Using Quantum ESPRESSO with AM05, we computed the Fermi velocity and lattice parameter a for a set of 9 crystals with the Heusler structure, listed in the table that follows. Unlike the other columns, the mean atomic mass is taken straight from the formula.

| crystal | mean Fermi velocity (×10⁵ m/s) | a (Å) | mean atomic mass (u) |
|---|---|---|---|
| YInAu2 | 8.5 | 6.890 | 149 |
| CaCdAu2 | 9.5 | 6.884 | 137 |
| CdRh2Sn | 3.8 | 6.347 | 109 |
| CaCdPt2 | 6.6 | 6.631 | 136 |
| Al2CoAg | 5.3 | 5.993 | 55 |
| CaCdPd2 | 6.9 | 6.648 | 91 |
| NbAlW2 | 4.6 | 6.314 | 122 |
| NbMn2Al | 2.3 | 5.921 | 57 |
| CuRh2Sn | 5.2 | 6.121 | 97 |

CaCdAu2 stands out with the highest Fermi velocity in the table (9.5 ×10⁵ m/s), and NbMn2Al has the lowest Fermi velocity (2.3 ×10⁵ m/s). As a rule, though not without exceptions, a crystal with a higher Fermi velocity in this table also has a larger lattice parameter a. Not every crystal fits, though. Al2CoAg has a Fermi velocity of 5.3 ×10⁵ m/s against 3.8 ×10⁵ m/s for CdRh2Sn, but its lattice parameter a, at 5.993 Å, is smaller than the 6.347 Å of CdRh2Sn.